The table lists the work function and density of states near the Fermi level of 19 films that contain cobalt, all calculated with LDA in SIESTA 5.4.2. Before these calculations, the structures had been relaxed with PBEsol.

```
crystal,crystal structure,film,work function (eV),DOS within 0.2 eV of the Fermi level (states/eV per atom)
CoNiRu(010),Imm2,3.5 Å,5.077,2.4
CoNiSi2(100),Pmn2_1,7.8 Å,4.694,0.5
Co2Ni2Cu(10-11),R-3m,8.5 Å,4.756,1.2
Co2PtIr(001),–,"9 Å, Ir at the surface",5.087,1.6
Co2NiSi6(11-20),P-3m1,7.5 Å,5.056,0.5
BaCoNiAs2(100),I-4m2,5.9 Å,3.050,0.6
FeCoNi(11-20),P3m1,3.7 Å,4.378,1.4
HfGaCo(10-10),P-62m,6.0 Å,3.680,1.0
Al2CoIr(110),Heusler,8.3 Å,5.023,0.6
AlGaCo2(110),P4/mmm,6.0 Å,4.931,0.9
MnCoAs(100),Pmm2,5.3 Å,4.269,1.0
Co2NiCu2(001),Immm,6.2 Å,4.138,1.6
Co2SbAs(010),Cm,16.4 Å,5.005,0.8
CoPd(11-20),R-3m,9.2 Å,4.633,1.3
TiCoMo(010),Ima2,5.8 Å,3.376,1.5
Ba2CoAg2Se2O2(100),I4/mmm,6.0 Å,3.610,0.4
CoRu(11-20),R-3m,5.2 Å,4.549,1.7
CoNi(11-20),R-3m,6.1 Å,4.592,1.4
MnCoB4(110),Pmm2,7.1 Å,5.336,0.4
```

Co2PtIr(001) and Co2NiSi6(11-20) have nearly the same work function, 5.087 eV and 5.056 eV, but clearly different densities of states near the Fermi level, 1.6 states/eV per atom and 0.5 states/eV per atom. Plot density of states near the Fermi level against work function for this set and you get a scatter without an obvious trend.